### Table of band gap, electron affinity and ionisation energy for films that contain oxygen

We computed the band gap, electron affinity and ionisation energy of 9 films that contain oxygen with rSCAN in VASP. The values are listed below. Before these calculations, the structures were relaxed with a different method, PBE.

| crystal | crystal structure | film | band gap (eV) | electron affinity (eV) | ionisation energy (eV) |
|---|---|---|---|---|---|
| LiBO2(110) | I-42d | 7.4 Å | 6.2 | 0.693 | 6.899 |
| BaWO4(001) | I4_1/a | 12.9 Å | 4.8 | 2.496 | 7.311 |
| ZrO2(001) | P2_1/c | 10.6 Å | 4.3 | 3.196 | 7.514 |
| ZrHfO4(010) | – | 10 Å, O at the surface | 3.8 | 3.664 | 7.436 |
| MgO(10-10) | P6_3/mmc | 12.2 Å | 3.6 | 1.988 | 5.587 |
| Y2O3(010) | Pbcn | 11.6 Å | 3.3 | 2.367 | 5.675 |
| SiGeO4(100) | Cmmm | 9.2 Å | 2.9 | 5.332 | 8.261 |
| Li2NbSbO6(11-20) | R-3 | 10.4 Å | 2.5 | 5.073 | 7.564 |
| SrSnO3(001) | Pnma | 11.6 Å | 1.6 | 4.614 | 6.247 |

The highest ionisation energy in the table belongs to SiGeO4(100), with 8.261 eV, and the lowest ionisation energy to MgO(10-10), with 5.587 eV. Looking down the table, one sees that the ionisation energy mostly follows the electron affinity: crystals with a larger electron affinity usually have a higher ionisation energy. Y2O3(010) is an exception to this trend: its electron affinity is larger than that of LiBO2(110) (2.367 eV against 0.693 eV), yet its ionisation energy is lower (5.675 eV against 6.899 eV).